We calculated bulk modulus and minimum direct gap for 17 crystals that contain oxygen. The method was LDA, and the program was the unnamed code.

| crystal | structure | bulk modulus (GPa) | minimum direct gap (eV) |
|---|---|---|---|
| NaNO3 | R-3c | 39.69 | 3.37 |
| BaBiClO2 | Cmcm | 50.16 | 3.30 |
| SrBiClO2 | Cmcm | 53.16 | 3.55 |
| PbBiClO2 | Cmcm | 62.37 | 1.98 |
| CaMoO4 | I4_1/a | 95.01 | 3.35 |
| Sc2SeO2 | I-4m2 | 132.23 | 0.80 |
| Ga3InCu4O8 | C2/m | 171.58 | 0.97 |
| CaSn2PbO6 | P4/mmm | 176.85 | 2.88 |
| Ca2HfSnO6 | C2/m | 180.51 | 4.16 |
| PbZrO3 | cubic perovskite | 181.64 | 2.36 |
| MgTiO3 | R-3 | 187.53 | 3.68 |
| HfPbO3 | cubic perovskite | 189.49 | 2.38 |
| YAl3O6 | R3 | 209.68 | 5.20 |
| ScGaO3 | R-3 | 217.39 | 4.43 |
| ZrGe3O8 | Cmmm | 238.22 | 2.09 |
| HfSiGe2O8 | C2/m | 255.68 | 2.54 |
| WO3 | ReO3 type | 260.64 | 1.61 |

The bulk modulus ranges from 39.69 GPa for NaNO3 to 260.64 GPa for WO3. Knowing the bulk modulus of a crystal here says little about its minimum direct gap. The 3 crystals that contain bismuth have a mean bulk modulus of 55.23 GPa. The others average 181.15 GPa. Consider Ca2HfSnO6 and PbZrO3. Their bulk modulus is almost equal, at 180.51 GPa and 181.64 GPa. Their minimum direct gap is not, at 4.16 eV and 2.36 eV.